This table contains 8 point defects in crystals that contain lithium with their maximum shift of a host atom and outward shift of the neighbours, calculated with SevenNet-l3i5+D3(BJ) in SevenNet.

```
crystal,crystal structure,defect,max. shift of a host atom (Å),mean outward shift of neighbours (Å)
LiIO3,P6_3,"I vacancy, cell of 29 atoms",1.72,0.479
Li2NbCo3O8,R-3m,"Co vacancy, cell of 27 atoms",0.25,0.151
Li8TiO6,P6_3cm,"O vacancy (next to 4 Li and 1 Ti), cell of 29 atoms",0.19,0.103
LiScS2,P3m1,"Sc-on-Li antisite (4-fold site), cell of 36 atoms",0.26,0.048
CaLi2SiO4,I-42m,"Ca vacancy, cell of 31 atoms",0.16,0.105
LiSbTe2,P-3m1,"Sb-on-Te antisite, cell of 36 atoms",0.10,-0.020
Li2O,antifluorite,"Li vacancy, cell of 47 atoms",0.18,0.128
Cs2LiGaF6,P-3m1,"Cs vacancy, cell of 29 atoms",0.12,0.043
```

The data show a general tendency for maximum shift of a host atom to increase as outward shift of the neighbours increases. The tendency does not hold for the Li vacancy in Li2O compared with the Sc-on-Li antisite in LiScS2. Although the Li vacancy in Li2O has the larger outward shift of the neighbours (0.128 Å, against 0.048 Å for the Sc-on-Li antisite in LiScS2), its maximum shift of a host atom of 0.18 Å is smaller than the 0.26 Å of the Sc-on-Li antisite in LiScS2. Maximum shift of a host atom ranges from 0.10 Å for the Sb-on-Te antisite in LiSbTe2 to 1.72 Å for the I vacancy in LiIO3.